The table lists the formation energy, lattice parameter c and magnetocrystalline anisotropy energy of 6 crystals of space group P6/mmm, calculated with PBEsol in VASP.

| crystal | formation energy (eV/atom) | c (Å) | magnetic anisotropy, positive for an easy axis (meV/atom) |
|---|---|---|---|
| MnB2 | -0.33 | 2.8778 | -0.02 |
| CrB2 | -0.37 | 2.8977 | 0.02 |
| Mn3CdGe2 | 0.07 | 3.7958 | -0.02 |
| FeSi | -0.41 | 3.8144 | 0.06 |
| Mn3Ge2Sn | -0.15 | 3.9131 | 0.07 |
| FeGe | -0.20 | 3.9774 | 0.04 |

Ordered by magnetocrystalline anisotropy energy, the crystals fall roughly into the same order of lattice parameter c. One departure from this trend concerns CrB2 and Mn3CdGe2. Although the magnetocrystalline anisotropy energy of CrB2 is higher (0.02 meV/atom versus -0.02 meV/atom), its lattice parameter c is smaller (2.8977 Å versus 3.7958 Å).